The table lists the bulk modulus and minimum direct gap of 11 crystals that contain selenium. All values were calculated with LDA in CP2K.

\begin{tabular}{lrr}
\hline
crystal & bulk modulus (GPa) & minimum direct gap (eV) \\
\hline
Cd3SeS2 (I-4m2) & 61.5 & 0.648 \\
Cs4TiSe4 (P-43m) & 18.1 & 2.129 \\
ZrSeS (P3m1) & 40.6 & 1.117 \\
SiSeS (P3m1) & 45.5 & 1.405 \\
SnSeS (P-3m1) & 39.9 & 0.887 \\
ZnSe (wurtzite) & 71.2 & 1.254 \\
Zn4Te3Se (P-43m) & 58.7 & 1.072 \\
Cd4TeSe3 (Pmm2) & 53.0 & 0.250 \\
Y2Se3 (P-3m1) & 66.1 & 1.403 \\
As4Te4SeS (P2/m) & 41.3 & 0.540 \\
FeSe2 (Pnnm) & 145.0 & 0.857 \\
\hline
\end{tabular}

The minimum direct gap does not follow the bulk modulus in any clear way in this table. At the top of the range in bulk modulus stands FeSe2, with 145.0 GPa. At the bottom stands Cs4TiSe4, with 18.1 GPa.